This entry collects surface energy and band gap of 11 films that contain indium, each obtained with LDA in VASP.

```
crystal           crystal structure    film  surface energy (J/m²)  band gap (eV)
InP(10-10)                 wurtzite   3.6 Å                    0.6            1.7
AlIn3As4(010)                    Cm   4.2 Å                    0.6            1.5
InCuTe2(110)                  I-42d   4.3 Å                    0.4            0.9
Al2Ga2InAs5(010)               Imm2   8.1 Å                    0.8            0.9
GaIn2AsP2(010)                 Imm2  18.3 Å                    0.8            0.8
Ga2InAs3(010)                  Imm2  18.3 Å                    0.8            0.6
In4As3N(11-20)                  R3m  10.2 Å                    0.4            0.3
In3Ni2(0001)                  P-3m1   5.2 Å                    1.2            0.0
InIrBi(110)            half-Heusler   4.6 Å                    0.9            0.0
Y2Sc2InN5(100)                 C2/m  18.8 Å                    3.1            0.0
InCdAg(110)                    Fmmm   7.0 Å                    0.8            0.0
```

A higher surface energy generally goes with a smaller band gap across these crystals. The tendency does not hold for Al2Ga2InAs5(010) and In4As3N(11-20). With a higher surface energy (0.8 J/m² against 0.4 J/m²), Al2Ga2InAs5(010) still has a larger band gap (0.9 eV against 0.3 eV).